The table below lists the gap between filled and empty levels, maximum shift of a host atom and outward shift of the neighbours of 6 point defects in crystals that contain scandium, all calculated with rev-vdW-DF2 in VASP 6.6.1.

<table>
<tr><th>crystal</th><th>crystal structure</th><th>defect</th><th>gap between filled and empty levels (eV)</th><th>max. shift of a host atom (Å)</th><th>mean outward shift of neighbours (Å)</th></tr>
<tr><td>ScAlCl6</td><td>R3</td><td>Cl-on-Al antisite, cell of 32 atoms</td><td>0.396</td><td>0.495</td><td>0.3</td></tr>
<tr><td>ScB7N8</td><td>Cm</td><td>N vacancy (site 4 of 8), cell of 47 atoms</td><td>0.527</td><td>0.918</td><td>0.0</td></tr>
<tr><td>Sc2SnTe4</td><td>R-3m</td><td>Sn vacancy, cell of 27 atoms</td><td>0.000</td><td>0.106</td><td>0.0</td></tr>
<tr><td>Sc2Ge2Te5</td><td>P-3m1</td><td>Sc-on-Ge antisite, cell of 36 atoms</td><td>0.000</td><td>0.093</td><td>0.0</td></tr>
<tr><td>ScGe2SbTe5</td><td>P3m1</td><td>Ge-on-Te antisite (next to 6 Ge), cell of 36 atoms</td><td>0.000</td><td>0.277</td><td>-0.2</td></tr>
<tr><td>ScGeBi3Te7</td><td>P3m1</td><td>Te vacancy (site 4 of 7), cell of 35 atoms</td><td>0.430</td><td>0.264</td><td>-0.3</td></tr>
</table>

There is a general tendency for the maximum shift of a host atom to be larger in crystals whose gap between filled and empty levels is larger, even if not every pair follows it. A case that runs against it is the Te vacancy in ScGeBi3Te7, whose gap between filled and empty levels of 0.430 eV exceeds the 0.396 eV of the Cl-on-Al antisite in ScAlCl6, while its maximum shift of a host atom of 0.264 Å is smaller than the value for the Cl-on-Al antisite in ScAlCl6, 0.495 Å.